## Crystals of space group I4/mmm compared by density, maximum zone-centre phonon frequency without LO shift and mean nearest-neighbour distance

Here 11 crystals of space group I4/mmm appear with their density, maximum zone-centre phonon frequency without LO shift and mean nearest-neighbour distance, each computed with CHGNet 0.3.0 using the chgnet package.

```
crystal        density (g/cm³)  max. phonon at Γ, no LO shift (cm⁻¹)  mean nearest-neighbour distance (Å)
K2La2Zr3O10                4.9                                   732                                2.187
Nd2FeO4                    7.1                                   686                                2.115
Th2SbN2                    9.0                                   471                                2.603
Be12Pt                     4.6                                   670                                2.147
Cr2Al                      5.8                                   322                                2.470
MnIn2F4                    4.8                                   379                                2.209
Ba2SnO4                    6.3                                   512                                2.261
Ba2Fe2H2Se2O               5.4                                   748                                2.492
Ba2Fe2Se2Cl2O              5.1                                   252                                2.720
Bi2TeO2                    9.1                                   326                                2.580
AlAu2                     13.5                                   216                                2.693
```

In most pairs of crystals, the one with the higher maximum zone-centre phonon frequency without LO shift has the smaller mean nearest-neighbour distance. Compare Th2SbN2 with Cr2Al: Th2SbN2 has the higher maximum zone-centre phonon frequency without LO shift (471 cm⁻¹ versus 322 cm⁻¹) but the larger mean nearest-neighbour distance (2.603 Å versus 2.470 Å). Likewise, Ba2Fe2H2Se2O shows a higher maximum zone-centre phonon frequency without LO shift than Be12Pt (748 cm⁻¹ versus 670 cm⁻¹) and still has a mean nearest-neighbour distance (2.492 Å) that is larger than that of Be12Pt (2.147 Å). Ba2Fe2H2Se2O has the highest maximum zone-centre phonon frequency without LO shift in the table, 748 cm⁻¹, and AlAu2 the lowest, 216 cm⁻¹.